### Band gap, work function and surface energy of films that contain oxygen

The following table gathers 11 films that contain oxygen. For each of them, the band gap, work function and surface energy were obtained by calculation with PBE in Quantum ESPRESSO 7.5.

| crystal | crystal structure | film | band gap (eV) | work function (eV) | surface energy (J/m²) |
|---|---|---|---|---|---|
| HfWO4(100) | I-4m2 | 4.0 Å | 0.000 | 3.792 | 0.80 |
| ZnBi2O6(001) | P4_2/mnm | 9.9 Å | 0.000 | 6.803 | 1.39 |
| Li2IrReO6(11-20) | R-3 | 7.7 Å | 0.000 | 5.478 | 1.19 |
| IrWO4(010) | Cmmm | 6.8 Å | 0.000 | 5.565 | 0.97 |
| PtIrO4(100) | Cmmm | 9.7 Å | 0.000 | 6.647 | 0.91 |
| TiCrO4(010) | Cmmm | 13.0 Å | 0.000 | 5.975 | 0.37 |
| NbO2(100) | C2/m | 18.5 Å | 0.000 | 2.915 | 1.18 |
| TiWO4(001) | P2_1/c | 7.5 Å | 0.000 | 4.236 | 1.14 |
| YO(001) | rock salt | 9.6 Å | 0.000 | 3.242 | 0.74 |
| TiIrO4(010) | Cmmm | 13.0 Å | 0.000 | 5.937 | 0.79 |
| ZnO(110) | rock salt | 4.6 Å | 0.000 | 4.971 | 1.53 |

- Of all the crystals in the table, ZnO(110) has the highest surface energy, 1.53 J/m², and TiCrO4(010) the lowest, 0.37 J/m².
- One looks in vain here for a clear link between the work function and the surface energy.
- Taking the 3 crystals that contain titanium on their own, we find a mean surface energy of 0.77 J/m². For the remaining crystals the mean is 1.09 J/m².